Using GPAW 26.7.0 and PBE, we obtained the effective hole masses of 9 crystals of space group I-4m2 that contain oxygen, listed in the table that follows. The crystal structures had been relaxed with PBEsol before these calculations. The mean atomic mass listed alongside is simply derived from each formula.

| crystal | hole mass (mₑ) | mean atomic mass (u) |
|---|---|---|
| HfSi2GeO8 | 2.0 | 36 |
| HfSi2SnO8 | 2.3 | 40 |
| ZrHfSi2O8 | 2.4 | 38 |
| HfTiSiGeO8 | 2.5 | 38 |
| ScTaSi2O8 | 2.5 | 34 |
| ZrHfSiGeO8 | 2.7 | 42 |
| YNbO4 | 2.8 | 41 |
| YTaO4 | 2.9 | 56 |
| Y2AsPO8 | 3.5 | 34 |

The effective hole mass and the mean atomic mass do not appear to be related in any systematic way here. The mean effective hole mass is 2.4 mₑ among the 6 entries that contain silicon and 3.1 mₑ among those that do not.